The following table covers 10 films with (11-20) faces that contain tellurium. The mean nearest-neighbour distance and surface energy given there were calculated in GPAW with PBEsol.

```
crystal           crystal structure   film  mean nearest-neighbour distance (Å)  surface energy (J/m²)
Zn4Te2SeS(11-20)               P3m1  8.2 Å                                2.415                  0.250
CdHgTeS(11-20)                  R3m  4.4 Å                                2.536                  0.184
Hg2TeS(11-20)                   R3m  4.4 Å                                2.549                  0.124
AlAgTe2(11-20)                 P3m1  6.6 Å                                2.606                  0.183
CdHgTeSe(11-20)                 R3m  6.7 Å                                2.652                  0.251
MnHgTe2(11-20)                  R3m  4.5 Å                                2.664                  0.256
GeSnTeSe(11-20)                 R3m  8.4 Å                                2.679                  0.324
Ca2TeSe(11-20)                  R3m  9.5 Å                                2.816                  0.391
MnCdTe2(11-20)                P-3m1  4.1 Å                                2.825                  0.165
CaMgTe2(11-20)                 P3m1  4.7 Å                                2.947                  0.175
```

Across these crystals, the surface energy and the mean nearest-neighbour distance vary without any clear relation to each other. Of the crystals in the table, 4 contain selenium. Their mean surface energy is 0.304 J/m², while that of the others is 0.181 J/m².